## Crystals of four elements: Poisson's ratio, Young's modulus, Debye temperature and mean nearest-neighbour distance

The table lists the Poisson's ratio, Young's modulus, Debye temperature and mean nearest-neighbour distance of 20 crystals of four elements. All values were calculated with PET-OMat-S in UPET.

| crystal | structure | Poisson's ratio | Young's modulus (GPa) | elastic Debye temperature (K) | mean nearest-neighbour distance (Å) |
|---|---|---|---|---|---|
| Cs2SnPbI6 | Pmn2_1 | 0.294 | 11.5 | 88.9 | 3.3391 |
| ThLa2Cd3Ir3 | Amm2 | 0.357 | 81.8 | 191.7 | 2.9205 |
| Mg2HgSe2S | I-4m2 | 0.340 | 44.7 | 214.2 | 2.5620 |
| Ga3In4Sb4As3 | Cm | 0.264 | 62.3 | 227.3 | 2.6391 |
| MgCdPCl | Pmm2 | 0.303 | 34.4 | 228.6 | 2.4978 |
| ZrHfAl2Pd2 | P-62m | 0.338 | 126.7 | 304.8 | 2.6905 |
| K2FeAuH6 | P4/mmm | 0.213 | 61.5 | 337.3 | 1.9244 |
| Fe12CoNiPt2 | I4/mmm | 0.336 | 160.7 | 356.3 | 2.4938 |
| HfNbRu4Si4 | P4/mmm | 0.361 | 164.4 | 359.1 | 2.4809 |
| MnFe2Ni4Pt | Pmm2 | 0.292 | 193.4 | 391.2 | 2.5175 |
| K3VBi2O9 | P4/mmm | 0.145 | 155.5 | 467.8 | 2.1957 |
| HfTaVC2 | R3m | 0.249 | 326.9 | 480.3 | 2.1616 |
| HfTiTaAl9 | Fmm2 | 0.203 | 203.2 | 507.6 | 2.7178 |
| Hf3TiNb2N6 | P-3m1 | 0.291 | 332.8 | 518.7 | 2.2220 |
| K2LiFeH6 | P4/mmm | 0.138 | 63.4 | 527.2 | 1.9435 |
| K2ZrWO6 | P4/mmm | 0.232 | 234.0 | 576.0 | 2.1525 |
| Zr7HfC3N5 | Cm | 0.231 | 377.9 | 635.3 | 2.2942 |
| TiW2CN2 | P-6m2 | 0.216 | 567.1 | 660.1 | 2.1709 |
| Cr6AlSiC4 | P-6m2 | 0.255 | 294.1 | 694.4 | 2.0715 |
| ZrCrMo4N6 | P3m1 | 0.245 | 439.8 | 702.9 | 2.1527 |

At one end of the mean nearest-neighbour distance column stands Cs2SnPbI6 with 3.3391 Å. At the other end stands K2FeAuH6 with 1.9244 Å. There is a broad trend in the table. A larger mean nearest-neighbour distance tends to go with a lower Debye temperature, though not in every case. Compare Zr7HfC3N5 with K2FeAuH6. With 2.2942 Å against 1.9244 Å, Zr7HfC3N5 has the larger mean nearest-neighbour distance. Its Debye temperature, however, is higher, at 635.3 K against 337.3 K.